# Crystals of space group P3m1 that contain sulfur: effective hole mass, density and volume per atom

The table lists the effective hole mass, density and volume per atom of 6 crystals of space group P3m1 that contain sulfur. All values were calculated with rSCAN in GPAW.

| crystal | hole mass (mₑ) | density (g/cm³) | volume per atom (Å³) |
|---|---|---|---|
| Al2CS | 0.551 | 2.64 | 15.410 |
| ZnBeS2 | 0.574 | 3.39 | 16.944 |
| MgZn2S3 | 0.488 | 3.40 | 20.461 |
| Ga2CS | 0.342 | 4.68 | 16.270 |
| MgHgS2 | 0.407 | 4.92 | 24.406 |
| ZnHgS2 | 0.311 | 6.06 | 22.604 |

In the table, the volume per atom ranges from 15.410 Å³ for Al2CS to 24.406 Å³ for MgHgS2. So MgHgS2 has the largest volume per atom and Al2CS the smallest volume per atom. In most cases, a larger volume per atom goes with a higher density. There may be exceptions. ZnBeS2 does not fit the trend when compared with Ga2CS. It has the larger volume per atom of the two (16.944 Å³ and 16.270 Å³). However, its density is lower (3.39 g/cm³ and 4.68 g/cm³). The mean atomic mass divided by the volume per atom gives the density. In units of u and Å³, this ratio times 1.6605 is the density in g/cm³.